For 13 films with (001) faces we calculated the electron affinity, ionisation energy and band gap with LDA in Quantum ESPRESSO, and the table collects the results. These calculations use structures that were relaxed with a different method, PBE.

```
crystal,crystal structure,film,electron affinity (eV),ionisation energy (eV),band gap (eV)
CO2(001),P4_12_12,8.5 Å,3.921,9.438,5.52
GeO2(001),P4_32_12,9.1 Å,6.562,8.366,1.80
SiO2(001),P4_12_12,5.3 Å,4.934,8.216,3.28
YNbO4(001),P2/c,10.6 Å,4.113,7.525,3.41
ScAlO3(001),C2/m,12.8 Å,2.683,6.432,3.75
Li2CO3(001),C2/c,5.8 Å,1.259,6.286,5.03
ZrO2(001),–,"14 Å, O at the surface",3.265,6.282,3.02
PbSeO3(001),P2_1/m,19.2 Å,3.114,6.071,2.96
Ta3N5(001),Cmcm,5.2 Å,4.870,5.623,0.75
Si4Ge(001),C2/m,"8.3 Å, H-capped",3.756,5.165,1.41
PbTe(001),rock salt,19.7 Å,4.007,4.976,0.97
PbSe(001),rock salt,18.6 Å,4.064,4.842,0.78
YN(001),rock salt,4.9 Å,2.722,3.273,0.55
```

The band gap spans from 0.55 eV for YN(001) up to 5.52 eV for CO2(001). If you sort by band gap, the ionisation energy tends to climb along with it. It is a tendency, not a strict rule. Li2CO3(001) and GeO2(001) go against the trend. Li2CO3(001) has the larger band gap of the two (5.03 eV versus 1.80 eV), but its ionisation energy of 6.286 eV is lower than the 8.366 eV we get for GeO2(001). Group the crystals into those that contain oxygen, 8 of them, and the others. The mean band gap is 3.60 eV for the first group and 0.89 eV for the second.